The table below lists the distance to the site's neighbours, change in volume per atom and substitution energy of 6 point defects in crystals that contain indium, all calculated with PBE+D3(BJ) in Quantum ESPRESSO 7.5.

```
crystal      crystal structure                                                                defect  mean distance to neighbours (Å)  change in volume (%)  substitution energy (eV)
GaIn3Te2Se2               P3m1                                             P-doped, cell of 32 atoms                           2.4309                -2.000                       1.2
In4Se3S                   P3m1                                            Zn-doped, cell of 32 atoms                           2.4602                -2.073                       0.6
In4Te2SeS                 P3m1                                             P-doped, cell of 32 atoms                           2.5589                -0.573                       1.6
In2SeS                      Pm                                            Sb-doped, cell of 32 atoms                           2.7756                 1.682                       2.0
GaInSe2                    R3m                                            Te-doped, cell of 28 atoms                           2.7952                 1.716                       0.6
InTe                  P6_3/mmc  Pb-doped, −1.2% biaxial strain in the (0001) plane, cell of 32 atoms                           2.9881                 0.217                       0.9
```

In terms of distance to the site's neighbours, P-doped GaIn3Te2Se2 sits at the low end with 2.4309 Å and Pb-doped InTe at the high end with 2.9881 Å. On the whole, the change in volume per atom and the distance to the site's neighbours go up together: a larger change in volume per atom tends to come with a larger distance to the site's neighbours. The trend breaks for P-doped GaIn3Te2Se2 and Zn-doped In4Se3S. P-doped GaIn3Te2Se2 has a change in volume per atom of -2.000 % and Zn-doped In4Se3S one of -2.073 %, yet the distance to the site's neighbours is 2.4309 Å for P-doped GaIn3Te2Se2 and 2.4602 Å for Zn-doped In4Se3S, so smaller for P-doped GaIn3Te2Se2. For the defect energies, atoms are exchanged with the pure elements, and the defects carry no charge.